The table lists the mean nearest-neighbour distance and density of states near the Fermi level of 12 crystals of two elements, as calculated with optB88-vdW in VASP.

| crystal | structure | mean nearest-neighbour distance (Å) | DOS within 0.2 eV of the Fermi level (states/eV per atom) |
|---|---|---|---|
| Pd5Pt3 | R-3m | 2.79 | 2.104 |
| Cr2Al | I4/mmm | 2.45 | 0.854 |
| ScAg | CsCl type | 2.96 | 0.853 |
| NbRh | P4/mmm | 2.80 | 0.849 |
| FeNi3 | Cu3Au type | 2.50 | 0.810 |
| InAs | rock salt | 2.88 | 0.623 |
| NbMo3 | Cmmm | 2.73 | 0.532 |
| V3B4 | Immm | 1.96 | 0.429 |
| Al5Ag | P4/mmm | 2.86 | 0.380 |
| AuSb2 | fluorite | 2.98 | 0.325 |
| InAg5 | P-62m | 2.95 | 0.287 |
| Pt2Ge | P-62m | 2.51 | 0.231 |

- Between density of states near the Fermi level and mean nearest-neighbour distance, no clear connection can be made out for these crystals.
- Cr2Al and ScAg are almost alike in density of states near the Fermi level (0.854 states/eV per atom, 0.853 states/eV per atom) but clearly apart in mean nearest-neighbour distance (2.45 Å, 2.96 Å).
- Among the listed crystals, the mean nearest-neighbour distance is largest for AuSb2, at 2.98 Å, and smallest for V3B4, at 1.96 Å.